The bulk modulus and density of crystals that contain carbon

In the following table I have gathered the bulk modulus and density of 19 crystals that contain carbon, which were obtained from PBEsol calculations carried out in the unnamed plane-wave code.

| crystal | bulk modulus (GPa) | density (g/cm³) |
|---|---|---|
| TaRuWC (P-6m2) | 304 | 15.1 |
| Ge3CO8 (C2) | 36 | 4.0 |
| Ti6AlSnC2 (Fm-3m) | 163 | 5.2 |
| AlWCN (P3m1) | 221 | 8.4 |
| Ti3Al3C5 (P6_3/mmc) | 212 | 4.1 |
| LuB2C2 (P4/mbm) | 194 | 7.7 |
| MgBe7C4 (P-43m) | 183 | 2.5 |
| TiAl2W3C2 (P-3m1) | 207 | 10.7 |
| VWC2 (P-4m2) | 243 | 9.0 |
| Ni2BC (C2/m) | 244 | 7.3 |
| Ti6C5 (C2/m) | 219 | 4.8 |
| ZrTa3C4 (Pm-3m) | 318 | 12.5 |
| Ta2SiC (Pmm2) | 210 | 11.8 |
| Zr2Ta5C7 (C2/m) | 312 | 12.2 |
| ZrC (NiAs type) | 234 | 6.7 |
| Si6Ge2Sn3C (P3) | 80 | 4.4 |
| VWCN (R3m) | 300 | 11.3 |
| NbV2C (Cmcm) | 262 | 7.4 |
| TiNbCN (P3m1) | 277 | 6.6 |

The bulk modulus and the density appear to be linked, since a higher bulk modulus generally comes with a higher density in this set. TiNbCN does not follow this trend, however: its bulk modulus is higher than that of Ta2SiC (277 GPa against 210 GPa), yet its density, 6.6 g/cm³, is lower than the 11.8 g/cm³ of Ta2SiC. Although the bulk modulus of Ti3Al3C5 (212 GPa) is almost equal to that of Ta2SiC (210 GPa), the two crystals differ clearly in density, with 4.1 g/cm³ and 11.8 g/cm³. Taking only the 4 crystals that contain tantalum, the mean bulk modulus is 286 GPa, while for the remaining crystals it is 205 GPa. At 318 GPa, the bulk modulus of ZrTa3C4 is the highest in the table, whereas Ge3CO8 has the lowest bulk modulus, with 36 GPa.